These are my r2SCAN results from the unnamed code for 7 oxygen vacancies, listing the maximum shift of a host atom and maximum gap near the Fermi level of each.

| crystal | crystal structure | defect | max. shift of a host atom (Å) | max. gap near the Fermi level (eV) |
|---|---|---|---|---|
| In2O3 | R3m | O vacancy (site 2 of 3), cell of 34 atoms | 0.8 | 1.1 |
| GaCuO2 | P6_3/mmc | O vacancy, cell of 31 atoms | 0.4 | 1.7 |
| Na6MgO4 | P6_3mc | O vacancy (6-fold site), cell of 43 atoms | 0.2 | 1.7 |
| ZrTi3O8 | P2/m | O vacancy (site 2 of 4), cell of 47 atoms | 0.3 | 2.4 |
| K2TaNbO6 | P4/mmm | O vacancy (next to 2 Nb), cell of 39 atoms | 0.2 | 2.5 |
| Mg2ZnO3 | P2/m | O vacancy (site 4 of 4), cell of 47 atoms | 0.3 | 2.5 |
| Y2ScAlO6 | R3 | O vacancy (next to 1 Al, 1 Sc and 2 Y), cell of 39 atoms | 0.1 | 3.0 |

- The maximum shift of a host atom and the maximum gap near the Fermi level run against each other fairly well: a larger maximum shift of a host atom mostly means a smaller maximum gap near the Fermi level, with some exceptions.
- I'd point to the O vacancy in Mg2ZnO3 and the O vacancy in Na6MgO4 as one exception. The maximum shift of a host atom is 0.3 Å for the O vacancy in Mg2ZnO3 and 0.2 Å for the O vacancy in Na6MgO4, while the maximum gap near the Fermi level is 2.5 eV for the O vacancy in Mg2ZnO3 and 1.7 eV for the O vacancy in Na6MgO4, so the maximum gap near the Fermi level of the O vacancy in Mg2ZnO3 is larger despite its larger maximum shift of a host atom.
- I get the largest maximum shift of a host atom for the O vacancy in In2O3, 0.8 Å, and the smallest maximum shift of a host atom for the O vacancy in Y2ScAlO6, 0.1 Å.